The following table gathers calculated values of the electron affinity, ionisation energy and minimum direct gap for 12 films with (010) faces. All of them come from HSE06@PBE calculations carried out in GPAW. All structures were first relaxed with PBEsol and then used as they were.

| crystal | crystal structure | film | electron affinity (eV) | ionisation energy (eV) | minimum direct gap (eV) |
|---|---|---|---|---|---|
| Al2SiGeO7(010) | Cm | 7.8 Å | 4.026 | 8.8 | 4.82 |
| GeTe2O6(010) | P2_1/c | 13.8 Å | 3.808 | 7.8 | 4.02 |
| Mg3Se2S(010) | Cmc2_1 | 7.2 Å | 3.135 | 7.0 | 3.84 |
| ZnGeN2(010) | Pna2_1 | 9.6 Å | 3.966 | 7.0 | 3.03 |
| AlGa3As2P2(010) | Cm | 9.8 Å | 4.144 | 5.6 | 1.98 |
| Al5As2P3(010) | Imm2 | 9.8 Å | 4.434 | 6.1 | 1.91 |
| Al3Ga2InAs6(010) | Cm | 12.2 Å | 3.970 | 5.5 | 1.88 |
| AlGaInAs3(010) | Imm2 | 8.2 Å | 3.750 | 5.4 | 1.87 |
| AlIn2N3(010) | Imm2 | 10.2 Å | 4.243 | 5.9 | 1.69 |
| AlGa2In3As3P3(010) | Cm | 6.1 Å | 4.575 | 5.6 | 1.11 |
| IrSbTe(010) | Pca2_1 | 12.8 Å | 4.416 | 5.3 | 1.07 |
| BaGa2As2(010) | P2_1/c | 4.9 Å | 2.728 | 3.7 | 1.02 |

The minimum direct gap is largest for Al2SiGeO7(010) (4.82 eV) and smallest for BaGa2As2(010) (1.02 eV). As a rule, crystals with a higher ionisation energy also tend to have a larger minimum direct gap, though the tendency is not strict. One exception is AlIn2N3(010): its ionisation energy of 5.9 eV is higher than that of Al3Ga2InAs6(010) (5.5 eV), but its minimum direct gap, 1.69 eV, is smaller than the 1.88 eV of Al3Ga2InAs6(010). Averaged over the 3 crystals that contain germanium, the minimum direct gap is 3.96 eV, compared with 1.82 eV for the remaining ones.